**Crystals that contain silicon: Debye temperature and heat capacity at 300 K**

We take 16 crystals that contain silicon and compare their Debye temperature and heat capacity at 300 K, calculated with PBEsol using Quantum ESPRESSO.

| crystal | elastic Debye temperature (K) | isobaric heat capacity at 300 K (J/(K·mol of atoms)) |
|---|---|---|
| Mg4SiPb (P4/mmm) | 324.7 | 23.7 |
| SrSi (Cmcm) | 334.2 | 24.0 |
| LiPd2Si (Heusler) | 346.1 | 22.8 |
| Ba3Al3SiGe2H3 (R3) | 358.7 | 19.0 |
| CaSi2 (CdI2 type) | 437.2 | 22.5 |
| SiGe (P-6m2) | 449.6 | 21.6 |
| HfSiS (P4/nmm) | 461.6 | 22.2 |
| ZrPdSi (Pnma) | 470.2 | 22.8 |
| CaAl2Si2 (P-3m1) | 497.5 | 22.4 |
| RuSi (P2_13) | 518.8 | 21.6 |
| SiO2 (P4_32_12) | 542.2 | 15.4 |
| Li2Al2SiGe (P-4m2) | 558.5 | 21.7 |
| Si7Ge (P-43m) | 565.8 | 20.4 |
| YScSi2O7 (C2) | 596.1 | 17.0 |
| RuSiO4 (I4_1md) | 804.0 | 16.4 |
| Si3C5 (P-43m) | 1280.7 | 12.6 |

Looking at Debye temperature, the range runs from 324.7 K for Mg4SiPb up to 1280.7 K for Si3C5. As the Debye temperature goes up, the heat capacity at 300 K mostly goes down. CaAl2Si2 breaks this: its Debye temperature is higher than that of Ba3Al3SiGe2H3, 497.5 K against 358.7 K, yet its heat capacity at 300 K is higher, 22.4 J/(K·mol of atoms) against 19.0 J/(K·mol of atoms).

Keep in mind that these calculations say nothing about whether each crystal can be made. Some are known only on paper.